## Table of maximum atomic spin moments for crystals of three elements

The maximum atomic spin moments of 10 crystals of three elements are listed below. They were computed with SIESTA, using vdW-DF-C09. All structures had first been relaxed with rev-vdW-DF2. The mean atomic mass in the table was not calculated. It is taken from the formula.

| crystal | mean atomic mass (u) | max. spin moment of an atom (μB) |
|---|---|---|
| CrSBr (Pmmn) | 54.7 | 3.03 |
| ReMoSe4 (P-6m2) | 99.7 | 0.00 |
| MnBiTe3 (C2/m) | 129.3 | 2.97 |
| MnTeS (P-6m2) | 71.5 | 1.66 |
| NiIBr (R3m) | 88.5 | 1.27 |
| BiFeO3 (P4mm) | 62.6 | 3.73 |
| MnSbTe3 (C2/m) | 111.9 | 2.88 |
| Ag2ReCl6 (R-3) | 68.3 | 2.09 |
| MnAsTe3 (C2/m) | 102.5 | 2.71 |
| CoNiI4 (C2/m) | 104.2 | 1.13 |

The maximum atomic spin moment is largest for BiFeO3, with 3.73 μB. It is smallest for ReMoSe4, with 0.00 μB. In this table, the maximum atomic spin moment and the mean atomic mass show no clear relation. Consider MnAsTe3 2.71 μB, MnSbTe3 2.88 μB, MnBiTe3 2.97 μB. Only one element changes, going down its group. The maximum atomic spin moment grows each time.